## Point defects in crystals that contain lanthanum: distance to the site's neighbours and change in volume per atom

Calculations with PBEsol, carried out in VASP 6.6.1, provide the distance to the site's neighbours and change in volume per atom of the 18 point defects in crystals that contain lanthanum listed in the table below.

```
crystal    crystal structure                      defect  mean distance to neighbours (Å)  change in volume (%)
LaAgSb2               P4/nmm                    12.5% Bi                           2.9275                   0.5
LaAl6                 P4/nbm  Zr-doped, cell of 28 atoms                           3.1408                  −3.2
La3InN                 Pm-3m                     12.5% C                           2.5533                   0.9
LaSn3             Cu3Au type  Ce-doped, cell of 32 atoms                           3.3080                  −0.8
LaCu2Sn2              P4/nmm                      25% Sb                           2.5872                  −0.1
LaCuSO                P4/nmm  Br-doped, cell of 32 atoms                           3.0934                   4.3
LaInPt                 P-62m                    11.1% Pb                           3.2371                   0.5
LaPd2Ge2              I4/mmm                      10% Ga                           2.5128                   0.0
LaGa2Pt3              P6/mmm                      25% Al                           2.5514                  −0.1
LaOs4As12               Im-3  Mo-doped, cell of 34 atoms                           2.5101                   1.1
LaB6                   Pm-3m   N-doped, cell of 28 atoms                           1.6939                  −1.3
LaTaN2O                 Fmmm                     6.25% C                           2.0865                   0.4
LaNbSi2O8              I-4m2  Ga-doped, cell of 48 atoms                           1.8586                   0.9
La2O3                  P-3m1  Pb-doped, cell of 45 atoms                           2.5588                   0.0
La2Al7Cu                P4mm                      10% Ba                           3.4462                   0.8
LaFe4Sb12               Im-3                      25% Co                           2.5252                  −0.3
La                  P6_3/mmc                    6.25% Lu                           3.6003                  −1.1
KLaIrO4                 I4mm                        5% N                           1.9462                   0.1
```

No clear connection between the change in volume per atom and the distance to the site's neighbours can be discerned in these data. Among the 3 crystals that contain copper, the change in volume per atom averages 1.7 %, whereas the remaining crystals average −0.2 %. Among these crystals, the change in volume per atom is largest for Br-doped LaCuSO (4.3 %) and smallest for Zr-doped LaAl6 (−3.2 %).